The table below lists the density, formation energy and volume per atom of 15 crystals of space group Pmma. All values were calculated with PBEsol in GPAW.

```
crystal    density (g/cm³)  formation energy (eV/atom)  volume per atom (Å³)
Fe3Co                  8.5                     -0.0195                  11.1
CoNiP2                 6.3                     -0.5386                  11.9
Ti6AlInC2              5.2                     -0.6342                  14.5
VMoN2                  7.9                     -0.9094                   9.2
CoAuSn2               10.7                     -0.1659                  19.2
NbMoN2                 8.9                     -0.9309                  10.1
WGeO5                  6.6                     -1.7052                  12.1
ZnCu                   8.7                     -0.1085                  12.4
TaSbO5                 6.6                     -2.0576                  13.7
PtRe                  21.7                     -0.0672                  14.6
Mn2Fe3Co3              8.6                      0.0775                  10.9
HfTiGe2                9.1                     -0.5227                  17.0
Cs2IBr                 4.6                     -1.8069                  42.3
Re3W                  20.6                      0.2205                  14.9
ZnCdSnO4               6.7                     -1.4739                  12.8
```

The density is highest for PtRe (21.7 g/cm³) and lowest for Cs2IBr (4.6 g/cm³). In most cases, a higher density goes together with a higher formation energy. A comparison of CoAuSn2 with Mn2Fe3Co3 runs against this tendency: CoAuSn2 has a higher density (10.7 g/cm³ against 8.6 g/cm³), and yet its formation energy, -0.1659 eV/atom, is lower than the 0.0775 eV/atom of Mn2Fe3Co3. Here, too, the tendency does not hold for HfTiGe2 compared with Fe3Co. With 9.1 g/cm³, HfTiGe2 has the higher density of the two (against 8.5 g/cm³ for Fe3Co), but its formation energy, -0.5227 eV/atom, is lower than that of Fe3Co, -0.0195 eV/atom.